Listed below are the band gap, effective electron mass and volume per atom of 14 crystals that contain cadmium, as calculated with PBE using VASP.

\begin{tabular}{lrrrr}
\hline
crystal & structure & band gap (eV) & electron mass (mₑ) & volume per atom (Å³) \\
\hline
Zn4CdTe2Se2S & Cm & 0.8 & 0.084 & 26.315 \\
MgZn3Cd3O7 & Cm & 0.3 & 0.093 & 14.136 \\
Mg3Zn4CdTe8 & Pm & 1.2 & 0.110 & 32.215 \\
Mg5Cd5Se8S2 & Cm & 1.2 & 0.143 & 27.521 \\
Cd2SiSnO6 & R3 & 0.7 & 0.186 & 11.867 \\
ZnAl2In2CdO8 & Imm2 & 1.6 & 0.228 & 12.068 \\
AlGaCdS4 & I-4 & 2.3 & 0.235 & 23.371 \\
Mg3CdO4 & Cm & 1.8 & 0.286 & 13.316 \\
RbCdGeAs2 & P-1 & 0.7 & 0.337 & 29.372 \\
Mg7CdO8 & P2/m & 3.0 & 0.338 & 10.138 \\
MgCd2SnS4 & Pmm2 & 1.2 & 0.393 & 29.223 \\
Li2Nb2CdO7 & I4/mmm & 1.7 & 0.449 & 11.912 \\
CdPb4Se5 & I-4m2 & 0.8 & 0.607 & 38.523 \\
MnCdTe2 & P3m1 & 0.4 & 1.176 & 34.123 \\
\hline
\end{tabular}

When the crystals are compared by effective electron mass, no consistent trend in the volume per atom is observed.

With PBE, band gaps are generally underestimated relative to measured values.